**Films that contain oxygen, electron affinity, ionisation energy and minimum direct gap from calculation**

For 9 films that contain oxygen, electron affinity, ionisation energy and minimum direct gap were computed at the PBE+D4 level using CP2K and are summarized in the table. The calculations used structures relaxed at the PBEsol level.

```
crystal         crystal structure    film  electron affinity (eV)  ionisation energy (eV)  minimum direct gap (eV)
AlBiO3(11-20)                 R3c   5.4 Å                     2.0                   4.326                     2.54
Ca4P2O(100)                I4/mmm   4.5 Å                     1.8                   3.025                     1.22
Ga2O3(100)                   C2/m   6.0 Å                     4.8                   7.037                     2.28
SiO2(101)                  rutile   4.5 Å                     2.1                   7.800                     5.71
CaSb2O6(11-20)              P-31m  10.5 Å                     5.4                   7.112                     1.71
InCuO2(11-20)            P6_3/mmc   5.0 Å                     4.3                   4.504                     0.21
Ag2O(111)                   Pn-3m  10.9 Å                     4.7                   5.031                     0.37
SrO(001)                rock salt  15.4 Å                     0.8                   3.535                     2.70
ZnO(10-10)               wurtzite   5.6 Å                     4.5                   5.881                     1.37
```

The electron affinity ranges from 0.8 eV for SrO(001) to 5.4 eV for CaSb2O6(11-20). In most cases the ionisation energy is higher where the electron affinity is larger. Ag2O(111) deviates from this trend: its electron affinity (4.7 eV) exceeds that of SiO2(101) (2.1 eV), yet its ionisation energy (5.031 eV) is lower than that of SiO2(101) (7.800 eV).